Crystals that contain selenium: minimum direct gaps

The minimum direct gaps of 13 crystals that contain selenium were obtained from PBEsol+U calculations run in VASP, and the results are tabulated here. All crystals were taken in structures that had already been relaxed with PBEsol. The mean atomic mass in the table was not a result of the calculations but followed from the formula.

| crystal | structure | mean atomic mass (u) | minimum direct gap (eV) |
|---|---|---|---|
| Cd7Se2S5 | I-4m2 | 78.9 | 0.779 |
| Zn3SeS2 | Imm2 | 56.5 | 2.134 |
| Zn2TeSe | P3m1 | 84.3 | 0.740 |
| ZnCd3SeS3 | R3m | 72.2 | 1.114 |
| MgCd3SeS3 | R3m | 67.1 | 1.349 |
| Zn7Se2S5 | I-4m2 | 55.4 | 2.150 |
| Mg3Zn2CdSe3S3 | P31m | 54.1 | 1.923 |
| Zn5Te4Se | I-4 | 91.6 | 1.403 |
| Mg4Te2SeS | Amm2 | 57.9 | 1.715 |
| Zn4Te2SeS | Amm2 | 78.5 | 0.848 |
| Zn5Te3Se2 | R3m | 86.8 | 0.849 |
| GaCuSe2 | I-42d | 72.8 | 0.416 |
| Zr2HfTiSe8 | P-42m | 86.7 | 0.295 |

In most cases, a higher mean atomic mass went with a smaller minimum direct gap. Zn5Te4Se and GaCuSe2 went against this. With a mean atomic mass of 91.6 u, Zn5Te4Se exceeded GaCuSe2, at 72.8 u, yet the minimum direct gap of Zn5Te4Se was 1.403 eV and thus larger than the 0.416 eV of GaCuSe2.